**Survey of effective electron mass and volume per atom across crystals that contain chlorine**

The table below gives the effective electron mass and volume per atom of 11 crystals that contain chlorine, calculated with PBE+D3(BJ) in VASP 6.6.1. The mean atomic mass listed here requires no calculation beyond averaging the atomic masses in the formula.

```json
[
  {"crystal": "HfNCl", "structure": "R-3m", "electron mass (mₑ)": 1.0, "volume per atom (Å³)": 16.8, "mean atomic mass (u)": 76.0},
  {"crystal": "CsPbICl2", "structure": "P4/mmm", "electron mass (mₑ)": 0.2, "volume per atom (Å³)": 40.7, "mean atomic mass (u)": 107.6},
  {"crystal": "Mg2Br3Cl", "structure": "Cm", "electron mass (mₑ)": 0.3, "volume per atom (Å³)": 25.4, "mean atomic mass (u)": 54.0},
  {"crystal": "MgCl2", "structure": "R-3m", "electron mass (mₑ)": 0.4, "volume per atom (Å³)": 22.0, "mean atomic mass (u)": 31.7},
  {"crystal": "TaSbCl8", "structure": "Cmmm", "electron mass (mₑ)": 0.6, "volume per atom (Å³)": 27.1, "mean atomic mass (u)": 58.6},
  {"crystal": "Be2BrCl3", "structure": "Cm", "electron mass (mₑ)": 0.5, "volume per atom (Å³)": 23.3, "mean atomic mass (u)": 34.0},
  {"crystal": "BiCl3", "structure": "P-31m", "electron mass (mₑ)": 0.7, "volume per atom (Å³)": 31.3, "mean atomic mass (u)": 78.8},
  {"crystal": "InCuCl4", "structure": "C2/m", "electron mass (mₑ)": 0.6, "volume per atom (Å³)": 23.0, "mean atomic mass (u)": 53.4},
  {"crystal": "AlAuBr2Cl2", "structure": "Cm", "electron mass (mₑ)": 0.2, "volume per atom (Å³)": 25.9, "mean atomic mass (u)": 75.8},
  {"crystal": "CuTe2Cl", "structure": "P2_1/c", "electron mass (mₑ)": 0.6, "volume per atom (Å³)": 26.1, "mean atomic mass (u)": 88.5},
  {"crystal": "Au2BrCl", "structure": "I-4m2", "electron mass (mₑ)": 0.2, "volume per atom (Å³)": 26.3, "mean atomic mass (u)": 127.3}
]
```

The largest volume per atom in the table belongs to CsPbICl2 (40.7 Å³). The smallest volume per atom belongs to HfNCl (16.8 Å³). On balance, a larger volume per atom goes with a higher mean atomic mass in this set. One departure from the trend involves Mg2Br3Cl and HfNCl. The volume per atom is 25.4 Å³ for Mg2Br3Cl and 16.8 Å³ for HfNCl, whereas the mean atomic mass is 54.0 u and 76.0 u respectively, so the mean atomic mass of Mg2Br3Cl is lower despite its larger volume per atom. In the same way, although the volume per atom of TaSbCl8 (27.1 Å³) is larger than that of CuTe2Cl (26.1 Å³), the mean atomic mass of TaSbCl8 (58.6 u) is lower than that of CuTe2Cl (88.5 u). The mean atomic masses of CuTe2Cl and Au2BrCl, at 88.5 u and 127.3 u, are well apart, even though their volumes per atom are nearly equal at 26.1 Å³ and 26.3 Å³.